## Data brief on elemental crystals: electron–phonon coupling constant, maximum zone-centre phonon frequency without LO shift and phonon-limited resistivity at 300 K

For 9 elemental crystals, I give the electron–phonon coupling constant, maximum zone-centre phonon frequency without LO shift and phonon-limited resistivity at 300 K below. These are calculated values, obtained with r2SCAN as implemented in the unnamed plane-wave code.

```
crystal,electron–phonon coupling λ,"max. phonon at Γ, no LO shift (cm⁻¹)",resistivity from phonons at 300 K (μΩ cm)
Cu (P6_3/mmc),0.14,259.4,1.98
Mg (hcp),0.23,264.9,4.16
Rh (hcp),0.54,244.1,9.28
Sn (I4_1/amd),0.79,126.4,10.92
Ga (Cmce),0.37,241.1,14.19
In (Cmce),0.38,158.4,17.82
Zr (hcp),0.53,144.9,42.26
Ti (P6/mmm),0.37,234.9,56.92
Sc (hcp),0.63,236.9,57.85
```

Where the electron–phonon coupling constant is larger, the maximum zone-centre phonon frequency without LO shift is usually lower. Compare Rh with Ti: Rh has the larger electron–phonon coupling constant (0.54 versus 0.37), but a maximum zone-centre phonon frequency without LO shift (244.1 cm⁻¹) that is higher than that of Ti (234.9 cm⁻¹). The electron–phonon coupling constant hardly differs between Rh (0.54) and Zr (0.53), while the maximum zone-centre phonon frequency without LO shift does, at 244.1 cm⁻¹ against 144.9 cm⁻¹.